Computed effective electron mass, minimum direct gap and refractive index across crystals that contain silicon

We calculated the effective electron mass, minimum direct gap and refractive index for 11 crystals that contain silicon using r2SCAN+D3(BJ)-ATM in the unnamed plane-wave code, and the results are gathered in the table. The geometries used here come from an earlier relaxation with r2SCAN, not with the method that produced the tabulated values. The mean atomic mass column is derived from the formula and is not a computed property.

```
crystal,structure,electron mass (mₑ),mean atomic mass (u),minimum direct gap (eV),long-wavelength refractive index
HfSi3O8,C222,1.924,32.6,5.659,1.845
YScSi2O7,C2,1.918,27.5,5.514,1.794
Sc2SiGeO7,Cm,2.171,27.5,5.181,1.857
La2SiGeO7,Cm,0.547,44.6,4.947,1.807
ScGaSiGeO7,P1,0.468,29.8,4.660,1.856
Al2SiGeO7,Cm,0.458,24.2,4.551,1.732
Si5GeN8,I-4,0.670,23.2,4.469,2.125
Si2GeSnO8,P1,0.611,31.3,3.920,1.609
Ga2SiGeO7,Cm,0.347,32.0,3.573,1.822
Ge2SiN4,Cc,0.304,32.8,3.280,2.227
In2SiGeO7,Cm,0.321,40.2,3.194,1.842
```

At 2.171 mₑ, Sc2SiGeO7 tops the table in effective electron mass, while Ge2SiN4 sits at the bottom with 0.304 mₑ. The minimum direct gap mostly follows the effective electron mass. Crystals whose effective electron mass is larger generally show a larger minimum direct gap. Si5GeN8 runs against this trend. Its effective electron mass is larger than that of La2SiGeO7 (0.670 mₑ against 0.547 mₑ), yet its minimum direct gap is smaller (4.469 eV against 4.947 eV). There is also an exception in Si2GeSnO8 relative to ScGaSiGeO7. Its effective electron mass of 0.611 mₑ is larger than the 0.468 mₑ of ScGaSiGeO7, but its minimum direct gap of 3.920 eV is smaller than ScGaSiGeO7's 4.660 eV. The 3 crystals that contain scandium have a mean effective electron mass of 1.519 mₑ. The others average 0.648 mₑ. The effective electron mass declines steadily through Al2SiGeO7 0.458 mₑ, Ga2SiGeO7 0.347 mₑ, In2SiGeO7 0.321 mₑ, where only one element changes, each time to the next one down the same group.